For 8 crystals that contain rubidium, the band gap and effective hole mass were calculated with mBJ in VASP and collected in the table below. The crystal structures had been relaxed beforehand with PBEsol.

```
crystal             band gap (eV)  hole mass (mₑ)
RbInSe2 (R-3m)               2.39            0.70
Rb2GaInSe4 (I-42m)           2.95            0.84
RbH (rock salt)              5.47            1.55
RbBe2BO3F2 (R32)             9.89            3.71
CsRbSn2I6 (P4/mmm)           0.51            0.05
CsRbPb2I6 (P4/mmm)           1.79            0.16
RbLuTe2 (I4/mcm)             2.39            1.14
Rb2S (Pnma)                  4.34            2.48
```

The largest band gap was calculated for RbBe2BO3F2, at 9.89 eV, and the smallest band gap for CsRbSn2I6, at 0.51 eV. The table showed a tendency for crystals of larger effective hole mass to have a larger band gap. The tendency did not hold for RbLuTe2 and Rb2GaInSe4. With a larger effective hole mass (1.14 mₑ against 0.84 mₑ), RbLuTe2 nevertheless had the smaller band gap of the two (2.39 eV against 2.95 eV).